### Computed minimum direct gap, electron affinity and surface energy for a set of films that contain chlorine

Listed below are 9 films that contain chlorine, each with its minimum direct gap, electron affinity and surface energy as calculated with PBE in Quantum ESPRESSO.

| crystal | crystal structure | film | minimum direct gap (eV) | electron affinity (eV) | surface energy (J/m²) |
|---|---|---|---|---|---|
| RbClO3(11-20) | R3m | 12.1 Å | 5.289 | 1.1 | 0.1 |
| Li4BrCl3(11-20) | R-3m | 3.7 Å | 4.934 | 1.9 | 0.2 |
| Cs3K2Cl5(110) | P4/mmm | 8.6 Å | 4.128 | 1.2 | 0.1 |
| Na5Br4Cl(100) | I4/mmm | 4.2 Å | 3.897 | 2.3 | 0.2 |
| K2HCl(11-20) | R-3m | 6.4 Å | 2.858 | 1.1 | 0.3 |
| LiAg3Cl4(100) | C2/m | 12.8 Å | 1.766 | 4.3 | 0.2 |
| Mg2PCl(11-20) | P3m1 | 7.9 Å | 1.533 | 3.5 | 0.6 |
| Cu2ICl(010) | Pmc2_1 | 21.0 Å | 0.809 | 4.0 | 0.0 |
| ScH2Cl(11-20) | P6/mmm | 5.4 Å | 0.762 | 4.1 | 0.5 |

Of the crystals listed, RbClO3(11-20) has the largest minimum direct gap, 5.289 eV, and ScH2Cl(11-20) the smallest, 0.762 eV. A larger minimum direct gap is, for the most part, accompanied by a smaller electron affinity. An exception appears with Li4BrCl3(11-20) and K2HCl(11-20). Although Li4BrCl3(11-20) has the larger minimum direct gap (4.934 eV against 2.858 eV), its electron affinity of 1.9 eV is larger than the 1.1 eV of K2HCl(11-20).